Band gaps in a set of crystals of two elements

This table covers band gaps for 16 crystals of two elements. The numbers come from calculations. They were run in Quantum ESPRESSO with PBE+D3(BJ). The crystal structures were relaxed beforehand with r2SCAN. The mean atomic mass is known from the formula alone. The calculations do not produce it.

| crystal | band gap (eV) | mean atomic mass (u) |
|---|---|---|
| InN (zinc blende) | 0.00 | 64.4 |
| Cd3Sb2 (Pn-3m) | 0.00 | 116.2 |
| Cd3As2 (Pn-3m) | 0.00 | 97.4 |
| InAs (zinc blende) | 0.00 | 94.9 |
| K3Sb (P6_3/mmc) | 0.43 | 59.8 |
| Na3Sb (P6_3/mmc) | 0.45 | 47.7 |
| GaAs (zinc blende) | 0.46 | 72.3 |
| InP (wurtzite) | 0.64 | 72.9 |
| CdP2 (Pna2_1) | 1.43 | 58.1 |
| CdP2 (P4_32_12) | 1.47 | 58.1 |
| MgSe (rock salt) | 1.80 | 51.6 |
| SiC (P3m1) | 2.02 | 20.0 |
| ZnS (P4_2/mnm) | 2.30 | 48.7 |
| B6P (R-3m) | 2.50 | 13.7 |
| AlN (zinc blende) | 3.31 | 20.5 |
| LiF (rock salt) | 9.32 | 13.0 |

Compare the band gap with the mean atomic mass. Crystals with a larger band gap mostly have a lower mean atomic mass. This is a tendency, not a rule. Not every pair fits. CdP2 (P4_32_12) has the larger band gap, 1.47 eV compared with 0.45 eV for Na3Sb. Its mean atomic mass, 58.1 u, is higher than the 47.7 u of Na3Sb.